### Data set of bulk modulus, shear modulus and minimum optical phonon frequency for crystals that contain nickel

For 12 crystals that contain nickel, the table reports the bulk modulus, shear modulus and minimum optical phonon frequency. These are calculated values: MACE was used with MACE-MPA-0 throughout. The mean atomic mass depends only on the formula and is listed for reference, not as a calculated result.

<table>
<tr><th>crystal</th><th>structure</th><th>mean atomic mass (u)</th><th>bulk modulus (GPa)</th><th>shear modulus (GPa)</th><th>min. optical phonon at Γ (cm⁻¹)</th></tr>
<tr><td>Ni3RuSi8</td><td>Cmmm</td><td>42</td><td>160</td><td>36</td><td>68.4</td></tr>
<tr><td>Ba2YNi4O8</td><td>Cmmm</td><td>48</td><td>106</td><td>55</td><td>53.7</td></tr>
<tr><td>TiAlNi4</td><td>F-43m</td><td>52</td><td>163</td><td>69</td><td>-46.6</td></tr>
<tr><td>Zn2AlNi3</td><td>P4/mmm</td><td>56</td><td>142</td><td>41</td><td>114.4</td></tr>
<tr><td>FeCo2Ni3</td><td>P4mm</td><td>58</td><td>195</td><td>92</td><td>101.4</td></tr>
<tr><td>NbNiSi</td><td>half-Heusler</td><td>60</td><td>176</td><td>70</td><td>210.1</td></tr>
<tr><td>CoNiCu2</td><td>Pmmm</td><td>61</td><td>157</td><td>68</td><td>97.5</td></tr>
<tr><td>ZrNiRuSi2</td><td>I-4m2</td><td>61</td><td>196</td><td>83</td><td>122.5</td></tr>
<tr><td>Ni4Ru4Si5Ge3</td><td>Pm</td><td>62</td><td>166</td><td>81</td><td>85.0</td></tr>
<tr><td>NiCuRu</td><td>Imm2</td><td>74</td><td>205</td><td>77</td><td>147.8</td></tr>
<tr><td>Ni2Rh3</td><td>C2/m</td><td>85</td><td>238</td><td>107</td><td>118.6</td></tr>
<tr><td>NiIrSiGe</td><td>Pm</td><td>88</td><td>170</td><td>73</td><td>89.5</td></tr>
</table>

NbNiSi has the highest minimum optical phonon frequency in this set, 210.1 cm⁻¹, while TiAlNi4 has the lowest, -46.6 cm⁻¹. The bulk modulus and the minimum optical phonon frequency tend to go together in this table: a higher bulk modulus usually comes with a higher minimum optical phonon frequency. Not every pair follows the trend. Ni4Ru4Si5Ge3, whose bulk modulus is higher than that of Zn2AlNi3 (166 GPa versus 142 GPa), has a minimum optical phonon frequency of 85.0 cm⁻¹, which is lower than the 114.4 cm⁻¹ found for Zn2AlNi3. Ni3RuSi8 and TiAlNi4 are a useful pair to compare. Their bulk modulus is nearly equal, 160 GPa and 163 GPa, while the minimum optical phonon frequency differs clearly, 68.4 cm⁻¹ and -46.6 cm⁻¹.

Where a phonon frequency is listed with a minus sign, the frequency is imaginary. A structure with such a mode is not stable in the form shown here.